For 15 crystals of space group P321 we list here the band gaps, which were obtained from calculations with LAK, carried out in VASP. Before these calculations were made, the structures had been relaxed with a different method, PBEsol. The column of mean atomic masses is derived from the formulae and does not depend on the calculations.

| crystal | band gap (eV) | mean atomic mass (u) |
|---|---|---|
| ZrHfO2 | 0.000 | 75 |
| HfSnO2 | 0.000 | 82 |
| Ta5NbCo2S12 | 0.000 | 75 |
| TaNb5Co2S12 | 0.000 | 57 |
| Ta3Nb3Co2S12 | 0.000 | 66 |
| HfCrO2 | 0.000 | 66 |
| HfTiO2 | 0.000 | 65 |
| Cs3Sb2Cl9 | 2.622 | 69 |
| Cs3Bi2Cl9 | 3.722 | 81 |
| CaH12I2O6 | 3.741 | 19 |
| Ba3NbGa3Si2O14 | 4.277 | 43 |
| Si3GeO8 | 4.626 | 24 |
| CaH12Br2O6 | 4.678 | 15 |
| Ba3TaGa3Si2O14 | 4.747 | 47 |
| InF3 | 5.050 | 43 |

A tendency can be seen between the two properties, in that a higher mean atomic mass usually comes with a smaller band gap. The tendency does not hold everywhere. Compared with TaNb5Co2S12, Cs3Bi2Cl9 has the higher mean atomic mass (81 u against 57 u) but a band gap that is larger, 3.722 eV against 0.000 eV.

Another departure occurs between Ba3TaGa3Si2O14 and CaH12I2O6. Here Ba3TaGa3Si2O14 combines the higher mean atomic mass, 47 u as against 19 u, with a band gap of 4.747 eV that is larger than that of CaH12I2O6 (3.741 eV). With respect to mean atomic mass, HfSnO2 and Cs3Bi2Cl9 are almost alike, at 82 u and 81 u, yet the band gap is 0.000 eV for the one and 3.722 eV for the other. Averaged over the 4 crystals that contain hafnium, the band gap comes to 0.000 eV, compared with 3.042 eV for the remainder.